For 8 crystals that contain iodine, the maximum zone-centre phonon frequency without LO shift, transverse speed of sound and Young's modulus were calculated with LDA, using VASP, and are collected in the following table.

| crystal | max. phonon at Γ, no LO shift (cm⁻¹) | transverse speed of sound (km/s) | Young's modulus (GPa) |
|---|---|---|---|
| Cs2SnPbI6 (Pmc2_1) | 134.7 | 1.227 | 22 |
| Cs2ICl (R-3m) | 115.2 | 1.257 | 17 |
| CsBa2PI2 (P-6m2) | 228.2 | 1.606 | 32 |
| ZnCdSb3I (Cc) | 204.7 | 1.695 | 46 |
| CuI (zinc blende) | 156.3 | 1.717 | 50 |
| LiI (rock salt) | 173.3 | 1.949 | 42 |
| Ca2AsI (R-3m) | 237.2 | 2.405 | 59 |
| Ca2PI (R-3m) | 263.6 | 2.675 | 64 |

Where the maximum zone-centre phonon frequency without LO shift is higher, the Young's modulus is mostly higher too. Against this tendency, CsBa2PI2 has a higher maximum zone-centre phonon frequency without LO shift than CuI (228.2 cm⁻¹ against 156.3 cm⁻¹) and still a lower Young's modulus (32 GPa against 50 GPa). The 3 crystals that contain caesium have a mean maximum zone-centre phonon frequency without LO shift of 159.4 cm⁻¹, and the others one of 207.0 cm⁻¹.